Calculated volume per atom, density of states near the Fermi level and density of crystals of space group F-43m

This table holds calculated volume per atom, density of states near the Fermi level and density for 10 crystals of space group F-43m. The calculations were done in GPAW at the PBE level. A word of caution: some of the crystals listed here exist only on paper, and calculations of this kind do not show whether all of them can be made.

```
crystal,volume per atom (Å³),DOS within 0.2 eV of the Fermi level (states/eV per atom),density (g/cm³)
CoNi2Ru,11.99,1.39,9.602
GaFeNiPt,13.51,0.93,11.653
ScPd5,16.76,0.83,9.531
MnNiRhSi,12.67,0.78,8.017
ScZrIr4,16.91,0.71,14.812
ZrAg5,18.88,0.65,9.243
LaMnTlMoO6,12.78,0.38,7.671
Li2InAg,17.95,0.33,5.473
ZnBe4Pd,9.91,0.17,5.806
Li2AuBi,19.68,0.13,8.855
```

The highest density in the table belongs to ScZrIr4, at 14.812 g/cm³. The lowest belongs to Li2InAg, at 5.473 g/cm³. On the whole, a higher density of states near the Fermi level goes together with a higher density in this table. The tendency does not hold for CoNi2Ru and ScZrIr4. With 1.39 states/eV per atom against 0.71 states/eV per atom, CoNi2Ru has the higher density of states near the Fermi level, but with 9.602 g/cm³ against 14.812 g/cm³, its density is lower.